Computed volume per atom and density for crystals of space group R-3m that contain iridium

In this section I turn to 12 crystals of space group R-3m that contain iridium. Their volume per atom and density, as listed below, come from calculations with PBE that I carried out in SIESTA. The mean atomic mass is derived from the formula of each crystal and not from the calculations.

| crystal | volume per atom (Å³) | density (g/cm³) | mean atomic mass (u) |
|---|---|---|---|
| Ni3IrSi8 | 14.102 | 5.819 | 49.41 |
| CoIrSi4 | 14.351 | 7.010 | 60.58 |
| IrRuSi4 | 15.510 | 7.238 | 67.61 |
| NiIr3Si8 | 15.296 | 7.780 | 71.67 |
| Cu5Ir | 13.278 | 10.629 | 84.99 |
| AlIr | 14.406 | 12.633 | 109.60 |
| FeIr | 13.418 | 15.349 | 124.03 |
| NiIr | 12.910 | 16.137 | 125.46 |
| CoIr | 12.949 | 16.103 | 125.58 |
| IrMo | 15.036 | 15.913 | 144.09 |
| IrRu | 14.141 | 17.220 | 146.64 |
| PdIr | 14.782 | 16.774 | 149.32 |

A higher density goes, in most cases, with a higher mean atomic mass. A counterexample: NiIr (density 16.137 g/cm³, mean atomic mass 125.46 u) and IrMo (density 15.913 g/cm³, mean atomic mass 144.09 u). The density of NiIr is higher, yet its mean atomic mass is lower. No crystal in the table exceeds IrRu in density (17.220 g/cm³), and none falls below Ni3IrSi8 (5.819 g/cm³).